We ran MACE-MPA-0 calculations in MACE 0.3.16 for 16 crystals that contain sodium. The table shows the resulting maximum zone-centre phonon frequency without LO shift, mean nearest-neighbour distance and minimum optical phonon frequency.

```
crystal	structure	max. phonon at Γ, no LO shift (cm⁻¹)	mean nearest-neighbour distance (Å)	min. optical phonon at Γ (cm⁻¹)
NaHf2AlO6	P4/mmm	812.92	2.19	-326
NaLaHf2Te6	Amm2	163.39	2.88	-68
Na5CoSO2	P4/mmm	657.35	2.23	76
Na2ScTa2O8	P4/mmm	822.18	2.20	-286
NaLiFe2P2	P4mm	355.99	2.41	167
Na2Li2SeO	R3m	410.43	2.33	-74
NaAgO	R3m	326.46	2.37	36
BaNa2SnO4	P-6m2	636.04	2.21	38
Na6SbAsO8	P23	748.30	2.02	27
NaNb2BiO6	P4mm	618.67	2.11	34
NaTiO2	R-3m	534.06	2.16	173
Na4SrCO	P-6m2	390.81	2.46	-104
Na3Cu3P2	Pmmm	516.81	2.47	-108
NaCa2Nb3O10	P4/mmm	917.55	2.09	-110
CsNaSe	half-Heusler	94.78	3.45	64
Na2ScInO4	P-3m1	583.99	2.15	-97
```

The mean nearest-neighbour distance spans from 2.02 Å for Na6SbAsO8 to 3.45 Å for CsNaSe. As a rule, a higher maximum zone-centre phonon frequency without LO shift comes with a smaller mean nearest-neighbour distance. There may be exceptions. Compare Na5CoSO2 (maximum zone-centre phonon frequency without LO shift 657.35 cm⁻¹, mean nearest-neighbour distance 2.23 Å) with NaTiO2 (maximum zone-centre phonon frequency without LO shift 534.06 cm⁻¹, mean nearest-neighbour distance 2.16 Å). Na5CoSO2 has the higher maximum zone-centre phonon frequency without LO shift, yet the larger mean nearest-neighbour distance. In this table, imaginary phonon frequencies are listed as negative numbers. A single such frequency is enough to show that the structure is not stable in this form.